### Calculated maximum shift of a host atom and defect formation energy for point defects in crystals that contain aluminium

The numbers below are calculated, not measured. They give maximum shift of a host atom and defect formation energy for 9 point defects in crystals that contain aluminium, from r2SCAN runs in VASP.

| crystal | crystal structure | defect | max. shift of a host atom (Å) | defect formation energy (eV) |
|---|---|---|---|---|
| Al2Se3 | R3 | Se interstitial, cell of 31 atoms | 1.742 | 2.93 |
| AlB4Sb4N | R3m | Sb vacancy (site 4 of 4), cell of 29 atoms | 0.634 | 4.93 |
| Al7As6P | R3m | Al-on-As antisite (site 5 of 6), cell of 42 atoms | 0.203 | 4.25 |
| AlGa5As6 | P3m1 | Ga vacancy (site 2 of 5), cell of 35 atoms | 0.194 | 3.79 |
| Al3In3Sb4P2 | P3m1 | Al-on-In antisite (site 1 of 3), cell of 36 atoms | 0.164 | −0.14 |
| BaAl9Fe2 | P6/mmm | Al vacancy (10-fold site), cell of 23 atoms | 0.081 | 2.12 |
| Al3BAs2P2 | P3m1 | Al-on-As antisite (next to 1 Al and 3 B), cell of 32 atoms | 0.077 | 2.06 |
| Al4As3P | Pmm2 | P-on-As antisite (site 1 of 2), cell of 32 atoms | 0.062 | −0.21 |
| NbAlRu2 | Heusler | Nb-on-Al antisite, cell of 32 atoms | 0.037 | 2.28 |

The largest maximum shift of a host atom in the table belongs to the Se interstitial in Al2Se3 (1.742 Å). The smallest belongs to the Nb-on-Al antisite in NbAlRu2 (0.037 Å). Defect formation energy and maximum shift of a host atom tend to go together. Where the defect formation energy is higher, the maximum shift of a host atom is usually larger too. It doesn't hold for every pair. The Nb-on-Al antisite in NbAlRu2 has a defect formation energy of 2.28 eV and the Al-on-In antisite in Al3In3Sb4P2 one of −0.14 eV. Still, the maximum shift of a host atom of the Nb-on-Al antisite in NbAlRu2 (0.037 Å) is smaller than that of the Al-on-In antisite in Al3In3Sb4P2 (0.164 Å). Likewise for the Al-on-As antisite in Al7As6P and the Se interstitial in Al2Se3. For the Al-on-As antisite in Al7As6P the defect formation energy is 4.25 eV, for the Se interstitial in Al2Se3 it is 2.93 eV. So the Al-on-As antisite in Al7As6P has the higher defect formation energy. But the maximum shift of a host atom of the Al-on-As antisite in Al7As6P (0.203 Å) is smaller than that of the Se interstitial in Al2Se3 (1.742 Å). These are neutral defects. Their energies count atoms as exchanged with the pure elements.